### Crystals of space group R3: band gap, degree of spin polarisation near the Fermi level and formation energy

The table lists the band gap, degree of spin polarisation near the Fermi level and formation energy of 7 crystals of space group R3, calculated with PBE in VASP 6.6.1.

<table>
<tr><th>crystal</th><th>band gap (eV)</th><th>degree of spin polarisation (%)</th><th>formation energy (eV/atom)</th></tr>
<tr><td>MnAl3O6</td><td>0.0</td><td>100</td><td>−2.623</td></tr>
<tr><td>TiAl2BiO6</td><td>0.0</td><td>100</td><td>−2.391</td></tr>
<tr><td>ScRuBi2O6</td><td>0.0</td><td>98</td><td>−1.619</td></tr>
<tr><td>MnIn2FeO6</td><td>0.0</td><td>96</td><td>−1.448</td></tr>
<tr><td>ZnCuPb2O6</td><td>0.0</td><td>87</td><td>−0.851</td></tr>
<tr><td>Mn3FeGe4</td><td>0.0</td><td>51</td><td>−0.123</td></tr>
<tr><td>NaRu2BiO6</td><td>0.0</td><td>39</td><td>−1.102</td></tr>
</table>

For most pairs of crystals in the table, the one with the higher formation energy has the lower degree of spin polarisation near the Fermi level. Compared with NaRu2BiO6, ZnCuPb2O6 has a higher formation energy (−0.851 eV/atom against −1.102 eV/atom) and nevertheless a higher degree of spin polarisation near the Fermi level (87 % against 39 %). The formation energy ranges from −2.623 eV/atom for MnAl3O6 to −0.123 eV/atom for Mn3FeGe4.